Calculated substitution energy, distance to the site's neighbours and change in volume per atom of indium-doped crystals

This table gives calculated values, not measured ones: the substitution energy, distance to the site's neighbours and change in volume per atom of 8 indium-doped crystals, obtained with PET-OMAD-S in UPET.

| crystal | crystal structure | defect | substitution energy (eV) | mean distance to neighbours (Å) | change in volume (%) |
|---|---|---|---|---|---|
| Cu3Sn | P6_3/mmc | In-doped, cell of 24 atoms | -0.010 | 2.72 | -0.4 |
| Mg16ScAl12 | I-43m | In-doped, cell of 29 atoms | 0.045 | 3.26 | 0.6 |
| Ge3Sn3N8 | Pm | In-doped, cell of 28 atoms | 1.068 | 2.08 | 0.6 |
| SiGe3 | P2/m | In-doped, cell of 32 atoms | 0.736 | 2.55 | 1.4 |
| PdPtGe | Pm | In-doped, cell of 27 atoms | 0.405 | 2.73 | 1.6 |
| NiPdSi2 | P2_1/m | In-doped, cell of 32 atoms | 3.031 | 2.71 | 2.6 |
| Si7SnC8 | F-43m | In-doped, cell of 32 atoms | 3.336 | 2.15 | 2.7 |
| TiSi3C4 | P3m1 | In-doped, cell of 32 atoms | 3.991 | 2.12 | 3.0 |

Ranking the crystals by substitution energy and by distance to the site's neighbours gives broadly opposite orders, with a higher substitution energy usually meaning a smaller distance to the site's neighbours. Counter to this tendency, the distance to the site's neighbours of In-doped Si7SnC8 (2.15 Å) is larger than that of In-doped Ge3Sn3N8 (2.08 Å), even though the substitution energy of In-doped Si7SnC8 is higher (3.336 eV vs 1.068 eV). The distance to the site's neighbours ranges from 2.08 Å for In-doped Ge3Sn3N8 to 3.26 Å for In-doped Mg16ScAl12.